### Crystals that contain lanthanum: maximum atomic spin moment and formation energy

Calculations with PBE in VASP gave the maximum atomic spin moment and formation energy listed here for 18 crystals that contain lanthanum. No calculation is needed for the mean atomic mass, which follows from the formula.

```json
[
  {"crystal": "La2MnGa3 (P6_3/mmc)", "max. spin moment of an atom (μB)": 3.3, "formation energy (eV/atom)": -0.454, "mean atomic mass (u)": 90.3},
  {"crystal": "La11MnNi3Ge6 (Cm)", "max. spin moment of an atom (μB)": 3.2, "formation energy (eV/atom)": -0.634, "mean atomic mass (u)": 104.5},
  {"crystal": "LaMn3Ga2 (P6/mmm)", "max. spin moment of an atom (μB)": 3.1, "formation energy (eV/atom)": -0.159, "mean atomic mass (u)": 73.9},
  {"crystal": "LaCrO3 (Pnma)", "max. spin moment of an atom (μB)": 2.7, "formation energy (eV/atom)": -2.795, "mean atomic mass (u)": 47.8},
  {"crystal": "La2In6FeSn2 (P4/mmm)", "max. spin moment of an atom (μB)": 2.2, "formation energy (eV/atom)": -0.348, "mean atomic mass (u)": 114.5},
  {"crystal": "La2Mn5C4 (Fmmm)", "max. spin moment of an atom (μB)": 1.8, "formation energy (eV/atom)": -0.123, "mean atomic mass (u)": 54.6},
  {"crystal": "LaCo9Pt2 (P4/mbm)", "max. spin moment of an atom (μB)": 1.7, "formation energy (eV/atom)": -0.126, "mean atomic mass (u)": 88.3},
  {"crystal": "LaZn2Co9 (R-3m)", "max. spin moment of an atom (μB)": 1.6, "formation energy (eV/atom)": 0.041, "mean atomic mass (u)": 66.7},
  {"crystal": "La6Fe6As12P5 (Fmm2)", "max. spin moment of an atom (μB)": 1.6, "formation energy (eV/atom)": -0.624, "mean atomic mass (u)": 76.6},
  {"crystal": "LaCrP3 (P6_3/mmc)", "max. spin moment of an atom (μB)": 1.4, "formation energy (eV/atom)": -0.646, "mean atomic mass (u)": 56.8},
  {"crystal": "La2MnCo3Si4 (P-4m2)", "max. spin moment of an atom (μB)": 0.7, "formation energy (eV/atom)": -0.672, "mean atomic mass (u)": 62.2},
  {"crystal": "La4Co2Sn5 (C2/m)", "max. spin moment of an atom (μB)": 0.5, "formation energy (eV/atom)": -0.620, "mean atomic mass (u)": 115.2},
  {"crystal": "La2AlNi9 (Cmmm)", "max. spin moment of an atom (μB)": 0.1, "formation energy (eV/atom)": -0.375, "mean atomic mass (u)": 69.4},
  {"crystal": "La2Ni2Rh3B4 (Fmmm)", "max. spin moment of an atom (μB)": 0.0, "formation energy (eV/atom)": -0.545, "mean atomic mass (u)": 67.9},
  {"crystal": "La2Zn10Ni (I4/mmm)", "max. spin moment of an atom (μB)": 0.0, "formation energy (eV/atom)": -0.256, "mean atomic mass (u)": 76.2},
  {"crystal": "LaGaNi (P2_1/c)", "max. spin moment of an atom (μB)": 0.0, "formation energy (eV/atom)": -0.586, "mean atomic mass (u)": 89.1},
  {"crystal": "La2Fe4Si3Sb (P4mm)", "max. spin moment of an atom (μB)": 0.0, "formation energy (eV/atom)": -0.540, "mean atomic mass (u)": 70.7},
  {"crystal": "LaNiAs (P6_3/mmc)", "max. spin moment of an atom (μB)": 0.0, "formation energy (eV/atom)": -1.075, "mean atomic mass (u)": 90.8}
]
```

No clear connection between the maximum atomic spin moment and the formation energy appears in these data. Whether each of these crystals can be made is not shown by such calculations. Some exist only on paper.